**Computed minimum optical phonon frequency and elastic constant C12 for crystals that contain mercury**

The following table gives calculated minimum optical phonon frequency and elastic constant C12 for 12 crystals that contain mercury. The calculations used r2SCAN and were carried out in VASP.

| crystal | structure | min. optical phonon at Γ (cm⁻¹) | C12 (GPa) |
|---|---|---|---|
| Hg2TeS | I-42d | 16.68 | 42.52 |
| Hg2TeSe | R3m | 17.65 | 34.56 |
| KHgSb | P6_3/mmc | 17.65 | 30.09 |
| Hg6TeS5 | P31m | 19.69 | 46.36 |
| HgCdSe2 | P-4m2 | 23.87 | 32.23 |
| HgCdSe2 | R3m | 24.39 | 41.70 |
| HgPb2TeS2 | P3m1 | 28.04 | 51.16 |
| HgS | P3_221 | 35.79 | 7.57 |
| CsHgCl3 | cubic perovskite | 36.76 | 23.54 |
| MgHgS2 | R-3m | 82.19 | 26.23 |
| CdHgO2 | R-3m | 85.05 | 56.89 |
| MgHgO2 | R-3m | 129.46 | 51.07 |

Of the crystals listed, CdHgO2 has the highest elastic constant C12 (56.89 GPa) and HgS has the lowest elastic constant C12 (7.57 GPa). In this table, elastic constant C12 and minimum optical phonon frequency show no clear relation to each other.